## Computed maximum gap near the Fermi level and substitution energy of zinc-doped crystals

I calculated the maximum gap near the Fermi level and substitution energy of 9 zinc-doped crystals with r2SCAN in VASP 6.6.1. The results are in the table.

| crystal | crystal structure | defect | max. gap near the Fermi level (eV) | substitution energy (eV) |
|---|---|---|---|---|
| Al4Ga3P7 | R3m | Zn-doped, cell of 42 atoms | 1.579 | 1.2 |
| MgCd5Te6 | P3m1 | Zn-doped, cell of 36 atoms | 1.400 | 0.1 |
| AlIn5As6 | Cm | Zn-doped, cell of 24 atoms | 0.480 | 0.7 |
| InS | Pnnm | Zn-doped, cell of 32 atoms | 1.513 | 3.8 |
| RbLi2H3 | P-3m1 | Zn-doped, cell of 24 atoms | 2.299 | 2.1 |
| AlAgO2 | R-3m | Zn-doped, cell of 28 atoms | 1.937 | 5.7 |
| GeO2 | P3_121 | Zn-doped, cell of 27 atoms | 3.185 | 5.5 |
| AlAgHg2S4 | I-42m | Zn-doped, cell of 40 atoms | 0.834 | -0.3 |
| Cu2O | Pn-3m | Zn-doped, cell of 48 atoms | 0.582 | 0.4 |

The substitution energy is highest for Zn-doped AlAgO2 (5.7 eV) and lowest for Zn-doped AlAgHg2S4 (-0.3 eV). Crystals with a higher substitution energy mostly have a larger maximum gap near the Fermi level as well, though not without exceptions. Compare Zn-doped AlIn5As6 with Zn-doped MgCd5Te6: substitution energy 0.7 eV against 0.1 eV, maximum gap near the Fermi level 0.480 eV against 1.400 eV. The substitution energy of Zn-doped AlIn5As6 is higher, and still its maximum gap near the Fermi level is smaller. Split the table by whether the crystals contain oxygen: the 3 that do average 3.9 eV in substitution energy, the others 1.3 eV.

The energies given are for neutral defects, and the atoms added or removed are exchanged with the pure elements.